Crystals that contain chromium: net spin moment per atom and volume per atom

For 11 crystals that contain chromium we have calculated the net spin moment per atom and volume per atom with PBE+U, and the runs were done in VASP. The results are tabulated below. The mean atomic mass given in the table is simply taken from the formula of each crystal.

```
crystal      structure  net moment per atom (μB)  mean atomic mass (u)  volume per atom (Å³)
RbCrSe2O8        P-3m1                       0.0                  35.3                  17.8
Cr5Tl7O12         C2/m                       0.6                  78.4                  16.2
Rb3CrGe2O7    P6_3/mmc                       0.2                  43.5                  16.0
Ba5Cr5O14         C2/m                       0.0                  48.8                  14.7
Ba2MnCr2O8        C2/m                       0.5                  43.2                  14.2
Ca3CrInO6         R-3c                       0.0                  34.8                  12.7
MnCrNiO4          Cmcm                       0.7                  32.8                  12.0
CrFe2Si2O8         P-1                       0.1                  26.8                  11.4
Li2CrF5           C2/c                       0.4                  20.1                  10.9
Ti2Zn2Cr2O9      P-3c1                       0.0                  31.6                  10.5
MgCr7O12          Im-3                       1.0                  29.0                  10.3
```

On the whole, crystals with a larger volume per atom also have a higher mean atomic mass. The tendency is not without exceptions. RbCrSe2O8 goes against this: its volume per atom is larger than that of Ba5Cr5O14 (17.8 Å³ against 14.7 Å³), yet its mean atomic mass is lower (35.3 u against 48.8 u). Volume per atom hardly separates Cr5Tl7O12 from Rb3CrGe2O7 (16.2 Å³ and 16.0 Å³), whereas mean atomic mass does so clearly (78.4 u and 43.5 u).